The table lists work function and mean nearest-neighbour distance for 15 single layers, calculated with PBE in CP2K 2026.2.

| crystal | work function (eV) | mean nearest-neighbour distance (Å) |
|---|---|---|
| NbSn2Te4SeS | 5.07 | 2.73 |
| MoSeS | 4.77 | 2.47 |
| NiSe | 4.64 | 2.35 |
| CuO | 4.96 | 1.96 |
| Nb2PdS6 | 5.70 | 2.42 |
| MoS2 | 5.72 | 2.42 |
| NbW3Se4S4 | 5.46 | 2.47 |
| Ge2Se3S | 5.82 | 2.52 |
| TiMoTe2Se2 | 4.63 | 2.63 |
| ZrHfTe2S2 | 5.00 | 2.67 |
| TaNbPdS6 | 5.66 | 2.42 |
| ZrTaSe4 | 4.91 | 2.63 |
| HfGe3Se6S2 | 5.86 | 2.57 |
| NbWTe3Se | 4.96 | 2.68 |
| CuTe | 4.43 | 2.63 |

No clear relation between work function and mean nearest-neighbour distance is seen in this table. HfGe3Se6S2 has the largest work function, at 5.86 eV. CuTe has the smallest, at 4.43 eV.